Crystals that contain nitrogen: calculated density of states near the Fermi level, mean nearest-neighbour distance and Fermi velocity

The following table gives the density of states near the Fermi level, mean nearest-neighbour distance and Fermi velocity for 10 crystals that contain nitrogen. These values come from vdW-DF-cx calculations carried out in SIESTA. The column of mean atomic mass is determined by the formula, not by the calculations.

| crystal | structure | mean atomic mass (u) | DOS within 0.2 eV of the Fermi level (states/eV per atom) | mean nearest-neighbour distance (Å) | mean Fermi velocity (×10⁵ m/s) |
|---|---|---|---|---|---|
| BSbN2 | P-6m2 | 40 | 0.4 | 1.954 | 3.418 |
| AlCuBrN | R3m | 46 | 0.4 | 2.069 | 3.218 |
| ZnSnN2 | P-6m2 | 53 | 0.3 | 2.013 | 2.657 |
| ZrMoCN | P3m1 | 53 | 0.7 | 2.222 | 3.203 |
| NbN | NiAs type | 53 | 0.2 | 2.205 | 4.587 |
| HfTiN2 | P4/mmm | 64 | 0.4 | 2.192 | 7.419 |
| TaNbN2 | P-6m2 | 75 | 0.2 | 2.202 | 4.399 |
| In2SbN | R3m | 91 | 0.4 | 2.369 | 4.818 |
| WN | NiAs type | 99 | 0.4 | 2.185 | 7.980 |
| TaWN | P3m1 | 126 | 0.6 | 2.146 | 6.292 |

WN has the highest Fermi velocity in the table, and ZnSnN2 has the lowest Fermi velocity. A higher Fermi velocity is, in most cases, accompanied by a higher mean atomic mass. The trend does not hold for BSbN2 and ZnSnN2. Although the Fermi velocity of BSbN2 is higher (3.418 ×10⁵ m/s compared with 2.657 ×10⁵ m/s), its mean atomic mass is lower, at 40 u against 53 u. The comparison of HfTiN2 with In2SbN gives another counterexample. Of the two, HfTiN2 has the higher Fermi velocity, 7.419 ×10⁵ m/s against 4.818 ×10⁵ m/s. Its mean atomic mass, however, is lower than that of In2SbN, 64 u against 91 u.